The table below holds 9 point defects in crystals that contain silicon. Its columns give the distance to the site's neighbours and change in volume per atom. The values come from calculations with PET-MAD-S 1.6 in UPET.

| crystal | crystal structure | defect | mean distance to neighbours (Å) | change in volume (%) |
|---|---|---|---|---|
| Si3C | P-4m2 | Co-doped, cell of 32 atoms | 2.26 | -5.41 |
| CdSiP2 | I-42d | 6.25% B | 2.03 | -1.28 |
| SiC | P6_3mc | N-doped, cell of 32 atoms | 1.91 | -0.66 |
| CoSi2 | fluorite | Fe-doped, cell of 24 atoms | 2.30 | 0.27 |
| Si5SnC6 | P3m1 | 5% Ga | 2.02 | 0.88 |
| TiMoSi | Ima2 | 25% Ta | 2.95 | 1.37 |
| TiSi2 | Fddd | 8.33% Hf | 2.73 | 1.44 |
| Be2Si2As3P | Pm | Sb-doped, cell of 32 atoms | 2.59 | 2.28 |
| SiSn | P-6m2 | 25% Pb | 2.73 | 2.65 |

A larger distance to the site's neighbours usually means a larger change in volume per atom in this table. The link is a tendency, not an exact one. Co-doped Si3C and N-doped SiC do not fit the tendency. Co-doped Si3C has a larger distance to the site's neighbours (2.26 Å, against 1.91 Å for N-doped SiC). Its change in volume per atom is smaller all the same (-5.41 %, against -0.66 %). Likewise, compare TiMoSi with 25% Ta with Sb-doped Be2Si2As3P. The distance to the site's neighbours of TiMoSi with 25% Ta is 2.95 Å, and that of Sb-doped Be2Si2As3P is 2.59 Å. The larger distance to the site's neighbours belongs to TiMoSi with 25% Ta. The change in volume per atom of TiMoSi with 25% Ta is nevertheless smaller, with 1.37 % against 2.28 %. Among the crystals that contain carbon, 3 in all, the mean change in volume per atom is -1.73 %. Among the remaining ones it is 1.12 %. The range of the change in volume per atom runs from -5.41 % for Co-doped Si3C to 2.65 % for SiSn with 25% Pb.